### Table of c-axis thermal expansion coefficient at 300 K and c-axis lattice thermal conductivity at 300 K for crystals that contain oxygen

The table lists the c-axis thermal expansion coefficient at 300 K and c-axis lattice thermal conductivity at 300 K of 9 crystals that contain oxygen, calculated with PET-OMAD-S in UPET.

```
crystal  structure  c-axis thermal expansion coefficient at 300 K (×10⁻⁶/K)  c-axis lattice thermal conductivity at 300 K (W/(m K))
BPO4           I-4                                                     -0.6                                                   40.12
Na2HgO2     I4/mmm                                                     20.8                                                    5.03
AlCuO2    P6_3/mmc                                                     -1.3                                                   47.21
NaTlO2        R-3m                                                     32.8                                                    3.51
Y2O3         P-3m1                                                     19.5                                                    4.36
AlAgO2    P6_3/mmc                                                      3.6                                                   33.06
SiO2        rutile                                                      1.1                                                  111.33
BaTiO3         R3m                                                      4.9                                                    6.49
YCuO2     P6_3/mmc                                                     11.6                                                   24.66
```

A tendency is seen for the c-axis lattice thermal conductivity at 300 K to be lower where the c-axis thermal expansion coefficient at 300 K is larger. One deviation is found for Na2HgO2 and Y2O3. The c-axis thermal expansion coefficient at 300 K is 20.8 ×10⁻⁶/K for Na2HgO2 and 19.5 ×10⁻⁶/K for Y2O3, while the c-axis lattice thermal conductivity at 300 K is 5.03 W/(m K) and 4.36 W/(m K), so the c-axis lattice thermal conductivity at 300 K of Na2HgO2 is higher despite its larger c-axis thermal expansion coefficient at 300 K. Among the listed crystals, the c-axis lattice thermal conductivity at 300 K of SiO2 is highest and that of NaTlO2 is lowest, with 111.33 W/(m K) and 3.51 W/(m K) respectively.